The entries of the following table give the lattice parameter a, density of states near the Fermi level and formation energy of 9 crystals of space group I4/mmm, as computed with MS-PBEl in VASP 6.6.1. The mean atomic mass given in the table is not a calculated result but follows directly from the chemical formula.

\begin{tabular}{lrrrr}
\hline
crystal & a (Å) & mean atomic mass (u) & DOS within 0.2 eV of the Fermi level (states/eV per atom) & formation energy (eV/atom) \\
\hline
TaNi2Si2 & 3.5764 & 71 & 0.47 & -0.457 \\
V2Al & 3.1310 & 43 & 0.86 & -0.196 \\
V2In & 3.1949 & 72 & 0.68 & -0.006 \\
BaRh2B2 & 3.9126 & 73 & 0.24 & -0.470 \\
InAg3 & 4.1898 & 110 & 0.29 & -0.072 \\
BaPt2B2 & 3.7987 & 110 & 0.25 & -0.374 \\
V2Sn & 3.2496 & 74 & 0.66 & -0.144 \\
BaIr2B2 & 3.9237 & 109 & 0.25 & -0.435 \\
V2Ga & 3.1420 & 57 & 0.91 & -0.256 \\
\hline
\end{tabular}

Of the crystals listed, InAg3 has the largest lattice parameter a (4.1898 Å), while the smallest lattice parameter a belongs to V2Al (3.1310 Å). Sorting the crystals by density of states near the Fermi level reveals a general tendency for the lattice parameter a to be smaller where the density of states near the Fermi level is higher. A counterexample is provided by InAg3, whose density of states near the Fermi level of 0.29 states/eV per atom is higher than the 0.24 states/eV per atom of BaRh2B2, while its lattice parameter a of 4.1898 Å is larger than that of BaRh2B2, which is 3.9126 Å.